The densities of states near the Fermi level of 12 crystals of space group P3m1 were obtained from PBE calculations run in GPAW 26.7.0, and the results are tabulated here. The crystal structures had been relaxed with rev-vdW-DF2 before these calculations. Unlike the other columns, the mean atomic mass followed directly from the chemical formula.

| crystal | mean atomic mass (u) | DOS within 0.2 eV of the Fermi level (states/eV per atom) |
|---|---|---|
| WPbTe2S2 | 118 | 0.57 |
| CdGe2SnTe5 | 113 | 0.59 |
| GaGe2SbTe5 | 108 | 0.27 |
| GaInGe2Te5 | 108 | 0.32 |
| ZnGe2SnTe5 | 107 | 0.52 |
| CuGe2SnTe5 | 107 | 0.61 |
| Si2Pb3C3 | 89 | 0.20 |
| WSnSe2S2 | 87 | 0.23 |
| GaInSbCl | 85 | 0.28 |
| Ta2Si3GeC4 | 57 | 0.47 |
| Si2Sn3C3 | 56 | 0.19 |
| Si2Ge3C3 | 39 | 0.19 |

The mean atomic mass tended to follow the density of states near the Fermi level. Crystals whose density of states near the Fermi level was higher generally showed a higher mean atomic mass. One counterexample was Ta2Si3GeC4, whose density of states near the Fermi level of 0.47 states/eV per atom was higher than that of GaGe2SbTe5, at 0.27 states/eV per atom. Its mean atomic mass, 57 u, was nevertheless lower than the 108 u found for GaGe2SbTe5. Of the crystals in the table, 6 contain tellurium. Their density of states near the Fermi level averaged 0.48 states/eV per atom, whereas the others averaged 0.26 states/eV per atom. Whether every crystal listed can actually be made was not shown by these calculations. Some exist only on paper.